### Transverse speed of sound and bulk modulus of crystals that contain selenium

The transverse speed of sound and bulk modulus of 10 crystals that contain selenium were calculated with PET-MAD-S 1.6 in UPET, and the results are collected in the following table.

```
crystal,transverse speed of sound (km/s),bulk modulus (GPa)
Cd4Hg2Te4SeS (C2),1.44,41.69
Mg2Cd3Te3Se2 (Cm),1.71,40.92
Zn2Hg2SeS3 (Pmm2),1.84,61.53
Zn3HgTeSe3 (Cm),1.87,52.54
Cu2HgSiSe4 (I-42m),2.02,62.89
Zn4AlGaAg2Se8 (Amm2),2.07,57.65
Mg3Zn6Cd3Se11S (P31m),2.10,53.43
TiCu4GeSe3S3 (Cm),2.17,70.31
Nb3Se4 (P6_3/m),2.75,70.26
Be3CdSeS3 (Amm2),3.12,77.06
```

With 3.12 km/s, Be3CdSeS3 has the highest transverse speed of sound of all entries, whereas the transverse speed of sound of Cd4Hg2Te4SeS, 1.44 km/s, is the lowest. A higher bulk modulus is, for most entries, accompanied by a higher transverse speed of sound. Zn2Hg2SeS3 and Mg3Zn6Cd3Se11S run counter to this tendency. With 61.53 GPa, Zn2Hg2SeS3 has a higher bulk modulus than Mg3Zn6Cd3Se11S with 53.43 GPa, but a lower transverse speed of sound: 1.84 km/s compared with 2.10 km/s.